Calculations with PBE in the unnamed code were carried out for 10 crystals of two elements. The table lists the resulting volume per atom and density. The mean atomic mass was not a result of the calculations. It followed from the chemical formula.

| crystal | volume per atom (Å³) | density (g/cm³) | mean atomic mass (u) |
|---|---|---|---|
| CaSb2 (P2_1/m) | 28.8 | 5.45 | 94.53 |
| HgS (P6_3mc) | 26.9 | 7.18 | 116.33 |
| AlSn (R-3m) | 23.1 | 5.24 | 72.85 |
| AgAu7 (Fm-3m) | 17.9 | 17.21 | 185.83 |
| InPt3 (Cu3Au type) | 16.6 | 17.51 | 175.01 |
| TiGe2 (Immm) | 16.4 | 6.54 | 64.38 |
| Pr2O3 (P-3m1) | 15.3 | 7.16 | 65.96 |
| NbO2 (C2/m) | 13.8 | 5.02 | 41.63 |
| Na2O (Pnma) | 13.7 | 2.50 | 20.66 |
| FeCo9 (Amm2) | 11.0 | 8.89 | 58.62 |

The highest density in the table belonged to InPt3, at 17.51 g/cm³, and the lowest to Na2O, at 2.50 g/cm³. Crystals with a higher mean atomic mass generally had a higher density as well. Against the tendency, CaSb2 shows a higher mean atomic mass than FeCo9 (94.53 u vs. 58.62 u), while its density is lower (5.45 g/cm³ vs. 8.89 g/cm³). The lower density of CaSb2 compared with FeCo9 came from its volume per atom of 28.8 Å³, against 11.0 Å³. Density equals mean atomic mass divided by volume per atom, so the larger volume outweighed the heavier atoms of CaSb2. A mean density of 4.89 g/cm³ was found for the 3 crystals that contain oxygen, compared with 9.72 g/cm³ for the remainder.